# Calculated outward shift of the neighbours and maximum shift of a host atom of point defects in crystals that contain tellurium

Below, the outward shift of the neighbours and maximum shift of a host atom are listed for 10 point defects in crystals that contain tellurium. These values were obtained from calculations with SevenNet-l3i5+D3(BJ) in SevenNet 0.13.0.

\begin{tabular}{lrrrr}
\hline
crystal & crystal structure & defect & mean outward shift of neighbours (Å) & max. shift of a host atom (Å) \\
\hline
Ga4TeSe2S & P3m1 & Ga vacancy (site 4 of 4), cell of 31 atoms & -0.24 & 1.080 \\
Ga4TeSeS2 & P3m1 & Ga vacancy (site 3 of 4), cell of 31 atoms & -0.11 & 0.294 \\
In4TeSe2S & P3m1 & Te vacancy, cell of 31 atoms & -0.23 & 0.244 \\
ScBiSb2Te6 & – & Bi-on-Te antisite (site 5 of 6), sheet, cell of 20 atoms & -0.02 & 0.192 \\
Bi4Te3S3 & R3m & Bi-on-S antisite (site 3 of 3), cell of 30 atoms & 0.08 & 0.174 \\
BiSb3Te3S3 & Cm & S vacancy (next to 2 Bi), cell of 29 atoms & 0.00 & 0.136 \\
BiSb3Te3Se3 & R3m & Bi-on-Se antisite (next to 3 Bi and 3 Sb), cell of 30 atoms & 0.08 & 0.129 \\
Zn2TeSe & R3m & Te-on-Se antisite, cell of 28 atoms & 0.12 & 0.127 \\
Sb2Te3 & – & Te-on-Sb antisite, sheet, cell of 35 atoms & -0.01 & 0.030 \\
WMoTeSe3 & P3m1 & Mo-on-W antisite, cell of 24 atoms & 0.00 & 0.007 \\
\hline
\end{tabular}

A tendency can be seen for the outward shift of the neighbours to be smaller where the maximum shift of a host atom is larger. An exception is seen with the Bi-on-S antisite in Bi4Te3S3 and the Te-on-Sb antisite in Sb2Te3: the Bi-on-S antisite in Bi4Te3S3 has the larger maximum shift of a host atom (0.174 Å against 0.030 Å), yet its outward shift of the neighbours (0.08 Å) is larger than that of the Te-on-Sb antisite in Sb2Te3 (−0.01 Å).

The 5 crystals that contain sulfur have a mean maximum shift of a host atom of 0.386 Å, and the others one of 0.097 Å. The maximum shift of a host atom ranges from 0.007 Å for the Mo-on-W antisite in WMoTeSe3 to 1.080 Å for the Ga vacancy in Ga4TeSe2S.